Below are 7 crystals that contain oxygen with their Fermi velocity, density of states near the Fermi level and mean nearest-neighbour distance. All values were calculated in VASP at the PBEsol level.

| crystal | structure | mean Fermi velocity (×10⁵ m/s) | DOS within 0.2 eV of the Fermi level (states/eV per atom) | mean nearest-neighbour distance (Å) |
|---|---|---|---|---|
| CsGaTeO | Pmm2 | 9.1 | 0.2 | 2.373 |
| NaCaO2 | P4/mmm | 1.0 | 1.6 | 2.358 |
| NaCdO2 | R-3m | 1.1 | 1.4 | 2.302 |
| In2CO | P3m1 | 4.3 | 0.2 | 2.185 |
| CaO3 | Pmm2 | 5.7 | 0.3 | 1.964 |
| MgCoO2 | P4/mmm | 2.6 | 0.7 | 1.957 |
| CoO | P4_2/mmc | 1.6 | 1.1 | 1.854 |

Where the density of states near the Fermi level is higher, the Fermi velocity tends to be lower. Compare CaO3 with In2CO: CaO3 has the higher density of states near the Fermi level (0.3 states/eV per atom against 0.2 states/eV per atom) but the higher Fermi velocity (5.7 ×10⁵ m/s against 4.3 ×10⁵ m/s).